### Band gap and ionisation energy across a set of films that contain germanium

Here we collect 10 films that contain germanium and list their band gap and ionisation energy. All values were calculated with HSE06@PBE, using GPAW. Keep in mind that the structures were not relaxed with the same method: the relaxation was done with r2SCAN.

| crystal | crystal structure | film | band gap (eV) | ionisation energy (eV) |
|---|---|---|---|---|
| GeO2(100) | rutile | 8.9 Å | 4.0 | 9.792 |
| GeSnO4(001) | I4_1/a | 8.0 Å | 3.0 | 9.208 |
| Ge2SnO6(001) | C2/c | 5.3 Å | 2.8 | 8.208 |
| CdGeO3(11-20) | R-3c | 7.9 Å | 2.4 | 7.766 |
| SiGe2Sn(110) | I-42d | 6.3 Å, H-capped | 2.0 | 4.995 |
| MgGeN2(11-20) | R3m | 4.8 Å | 1.8 | 6.010 |
| CdGeP2(110) | I-42d | 6.1 Å | 1.3 | 5.827 |
| MgGeP2(110) | I-42d | 6.1 Å | 1.3 | 5.730 |
| SiGe(0001) | P-6m2 | 19.4 Å, H-capped | 1.1 | 4.552 |
| Ge2SnN4(010) | P2_1/m | 4.8 Å | 0.9 | 6.668 |

If we sort the table by band gap, GeO2(100) comes out on top with 4.0 eV and Ge2SnN4(010) at the bottom with 0.9 eV. As a rule, the crystals with a higher ionisation energy also have a larger band gap, though the rule is not strict. The tendency does not hold everywhere. Take Ge2SnN4(010) and SiGe2Sn(110): Ge2SnN4(010) has the higher ionisation energy, 6.668 eV against 4.995 eV, but its band gap of 0.9 eV is smaller than the 2.0 eV of SiGe2Sn(110). It helps to group the crystals. Those that contain oxygen, 4 in all, have a mean band gap of 3.0 eV, while the others come to 1.4 eV.